### Computed band gap and mean nearest-neighbour distance across films that contain sulfur

For 11 films that contain sulfur, the band gap and mean nearest-neighbour distance were calculated with r2SCAN using the unnamed code. The results are given below.

| crystal | crystal structure | film | band gap (eV) | mean nearest-neighbour distance (Å) |
|---|---|---|---|---|
| MgZn4S5(11-20) | R3m | 5.8 Å | 3.24 | 2.2848 |
| Ag2SO3(001) | P2_1/c | 4.7 Å | 2.75 | 1.7396 |
| BaSrZn2S2O2(010) | Amm2 | 7.7 Å | 2.46 | 2.1978 |
| Be3CdSeS3(11-20) | R3m | 5.4 Å | 2.32 | 2.1379 |
| InAg2BS4(100) | I-4 | 13.9 Å | 1.58 | 2.1365 |
| LaAgSO(100) | P4/nmm | 12.3 Å | 1.45 | 2.4466 |
| Zn2CdHg3Se3S3(10-10) | P31m | 18.5 Å | 1.03 | 2.4313 |
| CuAsS(100) | Pnma | 5.6 Å | 0.49 | 2.2309 |
| KBiS2(10-10) | R-3m | 7.2 Å | 0.32 | 2.6785 |
| NaCrS2(11-20) | R-3m | 3.5 Å | 0.00 | 2.3977 |
| LuS(001) | – | 11 Å, Lu at the surface | 0.00 | 2.6585 |

KBiS2(10-10) shows the largest mean nearest-neighbour distance, 2.6785 Å, while Ag2SO3(001) shows the smallest mean nearest-neighbour distance, 1.7396 Å. Where the band gap is larger, the mean nearest-neighbour distance is usually smaller. The tendency does not hold for MgZn4S5(11-20) and InAg2BS4(100). The band gap of MgZn4S5(11-20) is larger, 3.24 eV against 1.58 eV, but its mean nearest-neighbour distance, 2.2848 Å, is larger than that of InAg2BS4(100), 2.1365 Å.